**Crystals of space group Amm2 that contain arsenic: volume per atom and Young's modulus**

Here are 10 crystals of space group Amm2 that contain arsenic with their volume per atom and Young's modulus. These values come from PBEsol calculations run in VASP 6.6.1.

| crystal | volume per atom (Å³) | Young's modulus (GPa) |
|---|---|---|
| AlB3As4 | 15.94 | 193.9 |
| Al2B2AsP3 | 16.26 | 174.4 |
| Al4AsP3 | 21.05 | 112.7 |
| Ga4As3P | 21.99 | 113.1 |
| Al4As3P | 22.28 | 104.2 |
| Al3GaSb2As2 | 25.90 | 85.5 |
| In4As3P | 27.53 | 70.2 |
| Al2In2BiAs3 | 27.54 | 69.8 |
| Al3GaSb3As | 27.61 | 75.5 |
| K4Ag2BiAs | 31.91 | 24.7 |

Of all the entries, K4Ag2BiAs has the lowest Young's modulus (24.7 GPa), while AlB3As4 has the highest (193.9 GPa). There is a general tendency for the volume per atom to be smaller when the Young's modulus is higher, but it is a tendency, not a strict rule. Compare Ga4As3P with Al4AsP3. Although Ga4As3P has the higher Young's modulus, 113.1 GPa against 112.7 GPa, its volume per atom of 21.99 Å³ is larger than that of Al4AsP3, 21.05 Å³. Take Al4As3P 104.2 GPa, Ga4As3P 113.1 GPa, In4As3P 70.2 GPa. Only one element changes, moving down the periodic table, yet the Young's modulus goes up at some steps and down at others. Averaged over the 7 crystals that contain aluminium, the Young's modulus comes to 116.6 GPa, compared with 69.3 GPa for the remaining ones.